Calculations with PBE, run in VASP, supplied the distance to the site's neighbours and gap between filled and empty levels of the 9 point defects in crystals that contain tantalum collected in the table below.

```json
[
  {"crystal": "Ta2Nb2AsP3", "crystal structure": "Cm", "defect": "25% Hf", "mean distance to neighbours (Å)": 2.605, "gap between filled and empty levels (eV)": 0.0},
  {"crystal": "Ta3VO10", "crystal structure": "Pm", "defect": "5% Cl", "mean distance to neighbours (Å)": 2.584, "gap between filled and empty levels (eV)": 0.5},
  {"crystal": "TaNbAsP", "crystal structure": "Cm", "defect": "16.7% Si", "mean distance to neighbours (Å)": 2.576, "gap between filled and empty levels (eV)": 0.0},
  {"crystal": "TaNb2AsP2", "crystal structure": "Cm", "defect": "S-doped, cell of 36 atoms", "mean distance to neighbours (Å)": 2.562, "gap between filled and empty levels (eV)": 0.0},
  {"crystal": "LaYTa2O8", "crystal structure": "P2", "defect": "6.25% Cl", "mean distance to neighbours (Å)": 2.422, "gap between filled and empty levels (eV)": 0.6},
  {"crystal": "TaCrO4", "crystal structure": "Cmmm", "defect": "Nb-doped, cell of 24 atoms", "mean distance to neighbours (Å)": 2.006, "gap between filled and empty levels (eV)": 0.0},
  {"crystal": "KNaTa2O6", "crystal structure": "P4/mmm", "defect": "Nb-doped, cell of 30 atoms", "mean distance to neighbours (Å)": 2.005, "gap between filled and empty levels (eV)": 2.0},
  {"crystal": "YTaO4", "crystal structure": "P2/c", "defect": "6.25% N", "mean distance to neighbours (Å)": 2.005, "gap between filled and empty levels (eV)": 0.8},
  {"crystal": "MgTa2O6", "crystal structure": "P4_2/mnm", "defect": "Nb-doped, cell of 36 atoms", "mean distance to neighbours (Å)": 2.000, "gap between filled and empty levels (eV)": 2.7}
]
```

- Close as YTaO4 with 6.25% N and Nb-doped MgTa2O6 are in distance to the site's neighbours (2.005 Å and 2.000 Å), they stand well apart in gap between filled and empty levels: 0.8 eV for YTaO4 with 6.25% N, 2.7 eV for Nb-doped MgTa2O6.
- There is a general trend linking the two properties. Crystals whose distance to the site's neighbours is larger mostly have a gap between filled and empty levels that is smaller.
- Not every crystal follows suit. Although Ta3VO10 with 5% Cl exceeds Nb-doped TaCrO4 in distance to the site's neighbours, with 2.584 Å against 2.006 Å, its gap between filled and empty levels of 0.5 eV is larger than that of Nb-doped TaCrO4, which is 0.0 eV.